For 6 crystals of two elements, the basal-plane phonon-limited resistivity at 300 K and volume per atom were computed at the PBEsol level in the unnamed code and are listed here.

| crystal | structure | basal-plane phonon-limited resistivity at 300 K (μΩ cm) | volume per atom (Å³) |
|---|---|---|---|
| Au2Sn | I4/mmm | 10 | 19.387 |
| InAg5 | P-62m | 5 | 17.327 |
| TaPd | P4/nmm | 13 | 16.111 |
| AuRh | P4/mmm | 10 | 15.185 |
| TaNi3 | P6_3/mmc | 29 | 11.879 |
| TiN | P6_3/mmc | 23 | 10.927 |

Crystals with a higher basal-plane phonon-limited resistivity at 300 K mostly had a smaller volume per atom, though not in every case. The trend did not hold for Au2Sn and InAg5: Au2Sn had the higher basal-plane phonon-limited resistivity at 300 K (10 μΩ cm, against 5 μΩ cm for InAg5), but its volume per atom, 19.387 Å³, was larger than that of InAg5, 17.327 Å³.